So we have 9 elemental crystals. For each, the table shows the density of states near the Fermi level and Fermi velocity, calculated with PBE+SOC. The code was FLEUR MaX-R8.1. Structures first, then these numbers. The structures were relaxed with PBEsol.

```
crystal  structure  DOS within 0.2 eV of the Fermi level (states/eV per atom)  mean Fermi velocity (×10⁵ m/s)
Ba             fcc                                                        1.6                           3.089
Y              fcc                                                        1.5                           3.445
Rh             fcc                                                        1.3                           6.049
Ru             hcp                                                        0.8                           6.511
Os             hcp                                                        0.6                           7.600
Cu             fcc                                                        0.3                          10.883
Au             fcc                                                        0.3                          13.021
Ag        P6_3/mmc                                                        0.3                          13.575
Ag             fcc                                                        0.3                          14.241
```

For the Fermi velocity, the two ends are Ag (fcc) at 14.241 ×10⁵ m/s and Ba at 3.089 ×10⁵ m/s. Now compare the Fermi velocity with the density of states near the Fermi level. A higher Fermi velocity mostly comes with a lower density of states near the Fermi level.